### Crystals of space group Pmm2 that contain antimony and their calculated formation energy and lattice parameter a

The following data cover 14 crystals of space group Pmm2 that contain antimony. For each crystal they give the formation energy and lattice parameter a, calculated with LDA in SIESTA.

```
crystal       formation energy (eV/atom)   a (Å)
ScAlSb2O6                        -2.4722  3.6835
TaSn2SbO6                        -1.9496  3.8602
AlIrSb2O6                        -1.5945  3.8144
Ti4Al2BiSb                       -0.2204  3.8627
In4SbAs3                         -0.1880  4.3604
In2Ni3Pd3Sb2                     -0.1721  4.1843
Ga2In2Sb3As                      -0.1235  4.3496
AlGa2InSb4                       -0.1173  4.3813
In4SbN3                          -0.0781  3.5054
Al3Ga3Sb5N                       -0.0249  4.1410
In3Sb                             0.0371  3.1565
In2Ni3Ag3Sb2                      0.1148  4.1359
Al3Ag5Sb4                         0.1193  3.9711
Ag5Bi3Sb4                         0.1752  4.0535
```

Ag5Bi3Sb4 shows the highest formation energy in the table, with 0.1752 eV/atom. ScAlSb2O6 lies at the other end, with -2.4722 eV/atom. The lattice parameter a and the formation energy do not appear to be related in any clear way in these data. AlIrSb2O6 and Ti4Al2BiSb have nearly the same lattice parameter a, 3.8144 Å and 3.8627 Å. Their formation energies differ clearly, at -1.5945 eV/atom and -0.2204 eV/atom.